## Computed values of net spin moment per atom and mean nearest-neighbour distance for films with (001) faces

I used GPAW with PBEsol to calculate the net spin moment per atom and mean nearest-neighbour distance for 10 films with (001) faces. The table gives the values I obtained.

\begin{tabular}{lrrrr}
\hline
crystal & crystal structure & film & net moment per atom (μB) & mean nearest-neighbour distance (Å) \\
\hline
Ga3Fe(001) & P4\_2/mnm & 13.0 Å & 0.140 & 2.378 \\
CrB(001) & – & 9 Å, Cr at the surface & 0.194 & 1.936 \\
NiWO4(001) & P2/c & 7.4 Å & 0.333 & 1.843 \\
CoCu2(001) & I4/mmm & 22.0 Å & 0.535 & 2.459 \\
Ni3Pd2(001) & Immm & 6.6 Å & 0.588 & 2.454 \\
Ni(001) & fcc & 6.9 Å & 0.671 & 2.410 \\
MnAlGe(001) & – & 12 Å, Al at the surface & 0.699 & 2.556 \\
MnSi(001) & P2\_13 & 9.0 Å & 0.761 & 2.318 \\
Mn2AgPdAs2(001) & P-4m2 & 13.0 Å & 1.446 & 2.644 \\
MnSe(001) & rock salt & 13.1 Å & 2.174 & 2.583 \\
\hline
\end{tabular}

Crystals with a larger mean nearest-neighbour distance mostly have a larger net spin moment per atom as well, though this is a tendency and not a strict rule. For CoCu2(001) and MnSi(001), the relation is reversed. The mean nearest-neighbour distance of CoCu2(001) is larger (2.459 Å against 2.318 Å), but its net spin moment per atom is smaller (0.535 μB against 0.761 μB). Ga3Fe(001) is another exception: its mean nearest-neighbour distance is larger than that of NiWO4(001) (2.378 Å against 1.843 Å), but its net spin moment per atom is smaller (0.140 μB against 0.333 μB). I found that MnAlGe(001) and MnSe(001) are very close in mean nearest-neighbour distance, with 2.556 Å and 2.583 Å, while the net spin moment per atom is 0.699 μB for the first and 2.174 μB for the second. The mean net spin moment per atom is 1.270 μB among the 4 crystals that contain manganese and 0.410 μB among those that do not.